Worked example: distance to the site's neighbours, maximum atomic spin moment, gap between filled and empty levels and change in volume per atom of point defects in crystals that contain oxygen

We look at 6 point defects in crystals that contain oxygen. The table gives their distance to the site's neighbours, maximum atomic spin moment, gap between filled and empty levels and change in volume per atom. The values were calculated in SIESTA with optB88-vdW.

```
crystal	crystal structure	defect	mean distance to neighbours (Å)	max. spin moment of an atom (μB)	gap between filled and empty levels (eV)	change in volume (%)
CaCu2O2	I4_1/amd	12.5% Co	1.8140	1.73	0.307	3.441
TlSbO2	P4mm	12.5% Zn, −2.25% biaxial strain in the (001) plane	2.0663	0.31	0.158	-1.953
Zr3SiO8	Cmmm	Nb-doped, cell of 24 atoms	2.0853	0.75	0.401	-0.849
Mg7ZnO8	P2/m	14.3% Li	2.1658	0.21	0.000	-0.908
HfO2	P2_1/c	6.25% N	2.2391	0.55	0.409	0.726
BaSrTi2O6	Amm2	4.17% P	2.3544	0.53	0.000	4.800
```

Sort the crystals by gap between filled and empty levels. The maximum atomic spin moment then mostly grows as well. So a larger gap between filled and empty levels tends to mean a larger maximum atomic spin moment. The trend has exceptions. One is HfO2 with 6.25% N. Its gap between filled and empty levels is 0.409 eV, above the 0.307 eV of CaCu2O2 with 12.5% Co. But its maximum atomic spin moment, 0.55 μB, is smaller than the 1.73 μB of CaCu2O2 with 12.5% Co.